We calculated the elastic constant C33, density, elastic constant C11 and maximum zone-centre phonon frequency without LO shift of 8 crystals of space group P4_2/mmc. The method was PET-OMat-S. The program was UPET 0.3.1. The results are collected in the table below.

```
crystal,C33 (GPa),density (g/cm³),C11 (GPa),"max. phonon at Γ, no LO shift (cm⁻¹)"
InAuPd2,159,12.62,126.6,196.2
GaAuPd2,201,12.53,140.3,221.5
NiSe,184,6.08,122.0,303.5
MgAuPd2,131,11.04,118.4,307.4
PdS,206,5.95,127.2,389.2
LiCuS,111,3.94,110.3,467.2
CuO,342,5.96,206.8,518.0
PdO,310,7.91,212.9,604.3
```

Now compare the elastic constant C33 with the elastic constant C11. Crystals with a higher elastic constant C33 mostly have a higher elastic constant C11 as well. This is a tendency, not a strict rule. The trend has exceptions, and NiSe and InAuPd2 are one example. NiSe has a higher elastic constant C33 than InAuPd2 (184 GPa versus 159 GPa). Still, the elastic constant C11 of NiSe is lower (122.0 GPa versus 126.6 GPa). Let us start with the elastic constant C33. CuO has the highest elastic constant C33 in the table, at 342 GPa. LiCuS has the lowest, at 111 GPa.